Calculated values of volume per atom and maximum zone-centre phonon frequency without LO shift for 15 crystals of three elements are collected in the table. The calculations used SevenNet-0 in SevenNet.

```
crystal,volume per atom (Å³),"max. phonon at Γ, no LO shift (cm⁻¹)"
ZnSn3Te4 (Pm-3m),30.5,77.3
Ta3RuO8 (R-3),10.8,612.0
In2SbP (R3m),31.4,279.0
MnCdS2 (I-42d),23.9,277.3
MgCuO2 (P3m1),11.9,513.3
Ca3Ta2O8 (R-3m),15.1,887.2
Ta2Si3Ge (C2),15.3,310.3
Mg3CuO4 (P2/m),9.6,556.7
LaScO3 (P3m1),14.3,588.7
TaNbC2 (C2/m),11.3,555.5
LaY4P5 (R-3m),23.8,298.5
Al2In3As5 (Cm),27.0,306.0
Cd3PbS4 (R3m),28.2,269.4
MnWSn (P6_3/mmc),17.0,240.7
Y2Zr3Al3 (Amm2),22.6,277.9
```

Of the crystals in the table, Ca3Ta2O8 has the highest maximum zone-centre phonon frequency without LO shift, 887.2 cm⁻¹, and ZnSn3Te4 the lowest maximum zone-centre phonon frequency without LO shift, 77.3 cm⁻¹. The volume per atom and the maximum zone-centre phonon frequency without LO shift tend to move in opposite directions: a crystal whose volume per atom is larger usually has a lower maximum zone-centre phonon frequency without LO shift.

Against the trend, the maximum zone-centre phonon frequency without LO shift of In2SbP (279.0 cm⁻¹) is higher than that of MnWSn (240.7 cm⁻¹), even though the volume per atom of In2SbP is larger, 31.4 Å³ against 17.0 Å³. In Ca3Ta2O8 versus Mg3CuO4 the tendency breaks down too. Although Ca3Ta2O8 has the larger volume per atom, at 15.1 Å³ against 9.6 Å³, the maximum zone-centre phonon frequency without LO shift of Ca3Ta2O8 (887.2 cm⁻¹) is higher than that of Mg3CuO4 (556.7 cm⁻¹). On average, the maximum zone-centre phonon frequency without LO shift is 631.6 cm⁻¹ for the 5 crystals that contain oxygen and 289.2 cm⁻¹ for the others. Ca3Ta2O8 and Ta2Si3Ge have nearly the same volume per atom, 15.1 Å³ and 15.3 Å³, yet clearly different values of maximum zone-centre phonon frequency without LO shift: 887.2 cm⁻¹ and 310.3 cm⁻¹.